Crystals of two elements: density, volume per atom and formation energy

The density, volume per atom and formation energy given here for 10 crystals of two elements are computed values. They come from PBEsol calculations carried out with VASP 6.6.1. The mean atomic mass is derived from the formula of each crystal. It is not an output of the calculations.

| crystal | structure | density (g/cm³) | mean atomic mass (u) | volume per atom (Å³) | formation energy (eV/atom) |
|---|---|---|---|---|---|
| NbMo3 | P2_1/m | 9.77 | 95.19 | 16.18 | 0.27 |
| NaPb5 | P-42_1m | 9.04 | 176.50 | 32.41 | 0.04 |
| Ga3Ir | P4_2/mnm | 9.58 | 100.35 | 17.39 | -0.35 |
| Al2Co | Fddd | 4.62 | 37.63 | 13.52 | -0.45 |
| Si5Sn7 | C2 | 4.81 | 80.95 | 27.97 | 0.12 |
| Ti2N | I4_1/amd | 4.92 | 36.58 | 12.34 | -1.47 |
| TiO2 | P4_2/nmc | 4.57 | 26.62 | 9.67 | -3.05 |
| RuMo | R-3m | 11.39 | 98.51 | 14.36 | 0.14 |
| CuRu2 | P-3m1 | 11.33 | 88.56 | 12.98 | 0.21 |
| V2Ni | antifluorite | 6.37 | 53.53 | 13.96 | 0.49 |

The volume per atom of NaPb5 is the largest in this set, at 32.41 Å³. At the other end, TiO2 has a volume per atom of 9.67 Å³. In this table, mean atomic mass and volume per atom mostly rise together. A few crystals may depart from this. RuMo and Si5Sn7 run against this trend. RuMo has the higher mean atomic mass (98.51 u against 80.95 u). Yet its volume per atom is smaller, at 14.36 Å³ against 27.97 Å³.